**The maximum gap near the Fermi level and distance to the site's neighbours of point defects in crystals that contain phosphorus**

Calculations with LDA, performed in CP2K, provide the maximum gap near the Fermi level and distance to the site's neighbours of 16 point defects in crystals that contain phosphorus, which are shown in the table.

| crystal | crystal structure | defect | max. gap near the Fermi level (eV) | mean distance to neighbours (Å) |
|---|---|---|---|---|
| MgPSe3 | – | 25% Si, sheet | 2.013 | 2.241 |
| Al2AsP | Pm | Te-doped, cell of 48 atoms | 1.212 | 2.641 |
| AlInP2 | R3m | Sn-doped, cell of 28 atoms | 1.177 | 2.499 |
| Al2Ga3InP6 | Pmm2 | 8.33% S | 1.174 | 2.409 |
| AlP | zinc blende | 6.25% Br | 1.054 | 2.737 |
| Al6SbAs4P | C222 | 12.5% Te | 1.005 | 2.679 |
| B6AsP5 | Cm | 10% Si | 0.953 | 1.998 |
| AlGaAsP | Pmm2 | 25% Zn | 0.911 | 2.361 |
| Ga7As2P5 | R3m | Ge-doped, cell of 42 atoms | 0.811 | 2.382 |
| CdSiP2 | I-42d | 25% Ga | 0.677 | 2.396 |
| AlBPN | P-6m2 | 12.5% Ti, +1.5% biaxial strain in the (0001) plane | 0.517 | 1.893 |
| GaIn3P4 | P-43m | Pb-doped, cell of 32 atoms | 0.351 | 2.642 |
| AlGa5As2P4 | P3m1 | Pb-doped, cell of 36 atoms | 0.341 | 2.595 |
| SiPCl | Cc | Se-doped, cell of 30 atoms | 0.269 | 2.272 |
| AlGa2In3P6 | P3m1 | 5.56% Ge | 0.220 | 2.531 |
| Ga3B4P7 | I-4m2 | 25% Sn | 0.209 | 2.482 |

The distance to the site's neighbours does not follow the maximum gap near the Fermi level in any evident way here.